Here 6 crystals of three elements are set out with their formation energy, volume per atom and density of states near the Fermi level. None of these figures is measured: each was computed with PBE in VASP.

| crystal | structure | formation energy (eV/atom) | volume per atom (Å³) | DOS within 0.2 eV of the Fermi level (states/eV per atom) |
|---|---|---|---|---|
| InH2Cl | P6/mmm | 0.12 | 15.583 | 0.153 |
| Ca2AgSi | Amm2 | -0.34 | 25.465 | 0.610 |
| Mn2FeGe | Ama2 | -0.08 | 11.933 | 0.785 |
| Mo2SiN | P4/mmm | 0.51 | 13.054 | 0.951 |
| Ti2Co3Mo3 | Amm2 | 0.10 | 13.940 | 1.365 |
| CdCo2Hg | Heusler | 0.50 | 15.617 | 1.888 |

The formation energy does not follow the volume per atom in any obvious way here. The volume per atom is largest for Ca2AgSi (25.465 Å³) and smallest for Mn2FeGe (11.933 Å³). With volumes per atom of 15.583 Å³ and 15.617 Å³, InH2Cl and CdCo2Hg are close in volume per atom. Their formation energies, however, are 0.12 eV/atom and 0.50 eV/atom respectively.

It is usual for PBE to give slightly larger volumes than those measured, so the densities it gives are slightly low.